## Computed density, volume per atom and lattice parameter c for crystals of space group P4/mbm that contain silver

We calculate the density, volume per atom and lattice parameter c of 7 crystals of space group P4/mbm that contain silver with PBE, using VASP, and collect the values in the table below.

```
crystal   density (g/cm³)  volume per atom (Å³)   c (Å)
Gd2AgGe2            8.370                22.522  4.3141
Y2AgGe2             6.533                21.906  4.2754
Lu2AgGe2            9.652                20.751  4.1837
TaAgO3              8.945                12.505  3.9975
AgNbO3              6.647                12.429  3.9900
La2Cu2Ag            7.171                23.749  3.9661
Sc2Ag2Sn            6.699                21.039  3.6123
```

Sorting by density leaves the lattice parameter c without a recognizable pattern. Of all entries, Gd2AgGe2 reaches the largest lattice parameter c (4.3141 Å), while Sc2Ag2Sn shows the smallest (3.6123 Å).